**Crystals that contain cadmium: band gaps**

The following table contains calculated band gaps for 12 crystals that contain cadmium. The calculations used r2SCAN as implemented in VASP. The column of mean atomic mass depends only on the formula of each crystal, not on the calculations.

```
crystal                    mean atomic mass (u)  band gap (eV)
CdTe (rock salt)                         120.00           0.00
CdSb2C (P3m1)                             91.99           0.00
Mg3CdTe4 (Cmmm)                           86.97           0.00
InCd2 (cubic Laves)                      113.21           0.00
NaCdI3 (cubic perovskite)                103.22           0.16
RbCdI3 (cubic perovskite)                115.72           0.16
Cd3HgTe4 (I-42m)                         131.03           0.71
CdSe (P6_3mc)                             95.69           1.06
Cd3HgS4 (I-42m)                           83.26           1.07
CdSe (wurtzite)                           95.69           1.09
CdSiP2 (I-42d)                            50.61           1.61
CdI2 (P-3m1)                             122.07           2.77
```

The values show no systematic dependence of the mean atomic mass on the band gap.